We report the Poisson's ratio, longitudinal speed of sound and heat capacity at 300 K of 12 crystals that contain nickel, calculated at the PET-OMAD-S level with UPET 0.3.1.

| crystal | Poisson's ratio | longitudinal speed of sound (km/s) | isobaric heat capacity at 300 K (J/(K·mol of atoms)) |
|---|---|---|---|
| NiPt3Si8 (Pm-3m) | 0.420 | 4.84 | 22.43 |
| ZrNi2Sn (Heusler) | 0.355 | 4.85 | 24.99 |
| Ni3IrSi8 (Pm-3m) | 0.342 | 6.26 | 21.73 |
| InNiBi (half-Heusler) | 0.333 | 3.50 | 24.79 |
| ScInNi2 (Heusler) | 0.325 | 5.01 | 24.26 |
| AlNi (Pmmn) | 0.322 | 6.28 | 22.66 |
| CoNi3Si8 (Pm-3m) | 0.313 | 7.21 | 21.37 |
| YNi2 (cubic Laves) | 0.312 | 4.97 | 24.27 |
| Sc2NiPdSb2 (P-4m2) | 0.280 | 4.99 | 23.84 |
| Lu3YNi4Sb4 (P-43m) | 0.278 | 4.40 | 24.40 |
| HfTiNi2Sn2 (P-4m2) | 0.269 | 4.91 | 23.72 |
| Y3ScNi4Bi4 (P-43m) | 0.244 | 4.17 | 24.33 |

Values of the heat capacity at 300 K range from 21.37 J/(K·mol of atoms) for CoNi3Si8 to 24.99 J/(K·mol of atoms) for ZrNi2Sn. On the whole, the data show an inverse tendency, with a lower longitudinal speed of sound mostly found alongside a higher heat capacity at 300 K. ScInNi2 and NiPt3Si8 run counter to this tendency. The heat capacity at 300 K of ScInNi2 (24.26 J/(K·mol of atoms)) exceeds that of NiPt3Si8 (22.43 J/(K·mol of atoms)), whereas the longitudinal speed of sound of ScInNi2 (5.01 km/s) is higher than that of NiPt3Si8 (4.84 km/s). The 3 crystals that contain silicon have a mean heat capacity at 300 K of 21.84 J/(K·mol of atoms), compared with 24.14 J/(K·mol of atoms) for the remainder.

Whether all of these crystals can actually be prepared is not addressed by calculations of this type, and several exist only in theory.